For 7 crystals of space group P4/nmm that contain copper, the mean nearest-neighbour distance, basal-plane Drude plasma energy and c-axis phonon-limited resistivity at 300 K were calculated with r2SCAN using the unnamed code, and the results are collected in the following table.

```
crystal  mean nearest-neighbour distance (Å)  basal-plane Drude plasma energy (eV)  c-axis phonon-limited resistivity at 300 K (μΩ cm)
TiTaCu                                 2.687                                   5.9                                               63.00
TiCuW                                  2.632                                   4.9                                               23.39
Cu2Sn                                  2.573                                   8.5                                                7.30
TiCu                                   2.581                                   4.6                                               25.72
TiNbCu                                 2.677                                   5.8                                               55.44
TiCuMo                                 2.625                                   4.9                                               20.02
InCu2                                  2.573                                   9.7                                                5.73
```

A larger mean nearest-neighbour distance usually goes together with a higher c-axis phonon-limited resistivity at 300 K in this table. The comparison of TiCuW with TiCu runs against this pattern. Although TiCuW has a larger mean nearest-neighbour distance (2.632 Å versus 2.581 Å), its c-axis phonon-limited resistivity at 300 K of 23.39 μΩ cm is lower than that of TiCu (25.72 μΩ cm).